Crystals with the rock-salt structure: densities

The densities of 11 crystals with the rock-salt structure were calculated with BLYP, using the unnamed plane-wave code, and are given in the table. Mean atomic mass is taken from the formula alone.

| crystal | mean atomic mass (u) | density (g/cm³) |
|---|---|---|
| PbSe | 143.1 | 7.4 |
| TlBr | 142.1 | 5.6 |
| LaSb | 130.3 | 5.8 |
| LaSe | 108.9 | 6.0 |
| LaS | 85.5 | 5.3 |
| SrO | 51.8 | 4.8 |
| ZrC | 51.6 | 6.4 |
| CuS | 47.8 | 5.0 |
| ScS | 38.5 | 3.4 |
| LiCl | 21.2 | 2.0 |
| LiF | 13.0 | 2.5 |

A higher mean atomic mass generally goes with a higher density here, though not in every case. One exception: the mean atomic mass of TlBr is higher than that of ZrC, 142.1 u against 51.6 u, yet its density, 5.6 g/cm³, is lower than 6.4 g/cm³. The volume per atom is 42.06 Å³ for TlBr and 13.49 Å³ for ZrC. This outweighs the heavier atoms of TlBr, so TlBr is the less dense of the two. Of all entries, PbSe has the highest density, 7.4 g/cm³, and LiCl the lowest density, 2.0 g/cm³.